11 crystals that contain cadmium, each with its Debye temperature and elastic constant C12. The numbers come from my PET-MAD-S 1.6 calculations in UPET.

```
crystal             elastic Debye temperature (K)  C12 (GPa)
Al3Cd (P-6m2)                               274.6      70.17
GaCd2CuS4 (I-42m)                           262.6      56.49
Y3CdN (Pm-3m)                               373.3      55.96
MgCd3Se2S2 (P3m1)                           215.1      44.72
Cd5TeSe2S2 (I4mm)                           234.1      42.59
Cd2PbSe3 (P-3m1)                            216.4      42.16
ZnCd2S3 (I-4m2)                             247.4      36.58
Cd5HgTe3S3 (P3m1)                           157.1      36.28
Mg3Cd3Te5Se (P3m1)                          163.8      30.39
CdPb3S4 (Pm-3m)                             230.8      24.91
BaCdBiF (P4/nmm)                            168.5      13.92
```

Crystals with a higher Debye temperature mostly have a higher elastic constant C12 too. Compare ZnCd2S3 and MgCd3Se2S2. The Debye temperature of ZnCd2S3 is higher (247.4 K against 215.1 K), but its elastic constant C12, 36.58 GPa, is lower than that of MgCd3Se2S2, 44.72 GPa. The elastic constant C12 ranges from 13.92 GPa for BaCdBiF to 70.17 GPa for Al3Cd.